Here 8 crystals that contain tin are listed with volume per atom, density and formation energy. These values were calculated in UPET with PET-MAD-S 1.6. The mean atomic mass is taken from the formula, not from the calculations.

```
crystal	structure	mean atomic mass (u)	volume per atom (Å³)	density (g/cm³)	formation energy (eV/atom)
AuPd2Sn2	P3m1	129	19.639	10.9	-0.35
Cu3Au2PdSn6	R3	117	20.358	9.5	-0.12
Sn5SeS4	Immm	80	25.277	5.3	-0.42
Hf2Sn2SeS7	Cm	75	23.808	5.2	-1.11
ScInSn	half-Heusler	93	26.320	5.9	-0.01
AuPdSn6Bi2	P2	143	26.101	9.1	-0.03
Cs2SnBr6	Fm-3m	96	36.433	4.4	-1.58
SrAlSn	P6_3/mmc	78	29.000	4.5	-0.53
```

Of the crystals in the table, Cs2SnBr6 has the largest volume per atom, at 36.433 Å³. The smallest volume per atom belongs to AuPd2Sn2, at 19.639 Å³. A larger volume per atom mostly goes with a lower density. This is a tendency, not a strict rule. Compare ScInSn with Hf2Sn2SeS7. The volume per atom of ScInSn is larger: 26.320 Å³ against 23.808 Å³. The density of ScInSn is higher: 5.9 g/cm³ against 5.2 g/cm³. Density is mean atomic mass over volume per atom. For ScInSn the volume per atom is larger than for Hf2Sn2SeS7. Its mean atomic mass is also larger, 93 u against 75 u. The heavier atoms make ScInSn the denser of the two. The volume per atom hardly separates ScInSn (26.320 Å³) from AuPdSn6Bi2 (26.101 Å³). The density does, at 5.9 g/cm³ against 9.1 g/cm³.